## Calculated minimum optical phonon frequency and Fermi velocity of crystals of space group P4/mmm

For 15 crystals of space group P4/mmm, the minimum optical phonon frequency and Fermi velocity were calculated with SIESTA at the vdW-DF-cx level. The results are given in the table.

```
crystal  min. optical phonon at Γ (cm⁻¹)  mean Fermi velocity (×10⁵ m/s)
HfTiN2                            200.02                           7.419
CaCoO2                            209.19                           2.727
Zr2CN                             218.57                           8.050
ZrTiGe2                            85.80                           3.474
CoNi                              212.22                           3.351
CaCuO2                            115.59                           6.473
InSnTe2                            37.35                           5.941
GaSnTe2                            20.77                           5.703
ZrNbCN                            204.55                           7.798
Ga2Cu                              67.76                          10.822
AlCu                              231.28                           9.433
RhIr                              172.76                           6.104
VGa                               178.67                           3.978
CuIr                              164.77                           3.374
MgCuO2                           −198.01                           6.414
```

For the crystals listed, the minimum optical phonon frequency does not follow the Fermi velocity in any evident way. The 3 crystals that contain oxygen have a mean minimum optical phonon frequency of 42.26 cm⁻¹, while the mean for the others is 149.54 cm⁻¹. A pair with closely matching Fermi velocities is formed by CaCuO2 (6.473 ×10⁵ m/s) and MgCuO2 (6.414 ×10⁵ m/s). Their minimum optical phonon frequencies are nevertheless clearly apart, at 115.59 cm⁻¹ and −198.01 cm⁻¹. The minimum optical phonon frequency ranges from −198.01 cm⁻¹ for MgCuO2 to 231.28 cm⁻¹ for AlCu. Imaginary phonon frequencies are represented in the table by negative numbers. When at least one is found, the structure cannot be regarded as stable in this form.